Calculated density, formation energy, Debye temperature and shear modulus of crystals that contain tungsten

The calculations covered 10 crystals that contain tungsten. They were done in SevenNet 0.13.0 with SevenNet-0. The table records the density, formation energy, Debye temperature and shear modulus for each.

| crystal | density (g/cm³) | formation energy (eV/atom) | elastic Debye temperature (K) | shear modulus (GPa) |
|---|---|---|---|---|
| Cr2PtW (Ama2) | 14.3 | −0.10 | 236.44 | 40.64 |
| HfVWC2 (R3m) | 11.9 | −0.48 | 382.31 | 81.96 |
| TaW2Mo (Heusler) | 16.2 | −0.17 | 188.83 | 32.59 |
| TiTa4WC6 (C2/m) | 13.0 | −0.57 | 423.05 | 102.19 |
| Ta3W2N5 (P-6m2) | 15.3 | −0.66 | 425.60 | 119.98 |
| TaCo6W (P4/mmm) | 12.5 | −0.14 | 354.70 | 72.94 |
| NbW2 (I4/mmm) | 15.2 | −0.17 | 210.80 | 38.63 |
| HfWC (P3m1) | 14.4 | −0.45 | 315.80 | 75.65 |
| Ti2WSi2 (P4/mbm) | 7.4 | −0.74 | 389.78 | 61.45 |
| WSiC2 (Cm) | 8.5 | 0.13 | 370.49 | 52.42 |

The highest shear modulus belonged to Ta3W2N5. It came to 119.98 GPa. The lowest belonged to TaW2Mo, at 32.59 GPa. A higher Debye temperature generally went with a higher shear modulus. This was a tendency, not a strict rule. The tendency failed for Ti2WSi2 and HfWC. Ti2WSi2 had a higher Debye temperature (389.78 K against 315.80 K). But its shear modulus of 61.45 GPa was lower than the 75.65 GPa of HfWC.